### Crystals that contain aluminium: elastic constant C12 and elastic constant C13

Each row of the table is one of 19 crystals that contain aluminium, and the columns give the elastic constant C12 and elastic constant C13. These numbers were not measured but calculated, with PET-OMat-S in UPET 0.3.1.

| crystal | structure | C12 (GPa) | C13 (GPa) |
|---|---|---|---|
| LaAl7N8 | P4/mmm | 6 | 99.7 |
| Al2In5As3P4 | R3m | 37 | 32.0 |
| AlIn5P6 | P3m1 | 40 | 32.0 |
| BaZrAl6 | P4/mmm | 43 | 34.1 |
| TaAl10Re | P312 | 55 | 69.9 |
| TiNbAl10 | P312 | 61 | 61.6 |
| AlInS3 | R3c | 66 | 46.2 |
| AlCuO2 | R-3m | 71 | 81.6 |
| Al2Ni5Cu | I4/mmm | 74 | 153.7 |
| Ti2AlAg | I4/mmm | 78 | 95.8 |
| TiAlAg2 | P4/mmm | 78 | 99.4 |
| Al2Cu | I4/mmm | 98 | 60.6 |
| La3ScAl2O9 | P4/mmm | 100 | 104.7 |
| Nb3AlCu2 | P4/mmm | 119 | 122.7 |
| La2AlBO6 | P4/mmm | 131 | 143.5 |
| ScAlFe2O6 | R3 | 147 | 116.9 |
| ScAlO3 | R3c | 164 | 91.6 |
| TiAlIrRu | P4mm | 168 | 132.1 |
| AlInBN3 | P3m1 | 6444 | 114.3 |

There is a tendency in the table: where the elastic constant C13 is higher, the elastic constant C12 is usually higher as well. It is a tendency, not a strict law, so some crystals may not follow it. Al2Ni5Cu does not follow this pattern. Its elastic constant C13 of 153.7 GPa is higher than the 91.6 GPa of ScAlO3, yet its elastic constant C12, 74 GPa, is lower than that of ScAlO3 (164 GPa). Let us look at one more case that does not follow the pattern. For LaAl7N8 the elastic constant C13 is 99.7 GPa and for Al2Cu it is 60.6 GPa, so LaAl7N8 has the higher elastic constant C13. Even so, its elastic constant C12 of 6 GPa is lower than the value of 98 GPa for Al2Cu.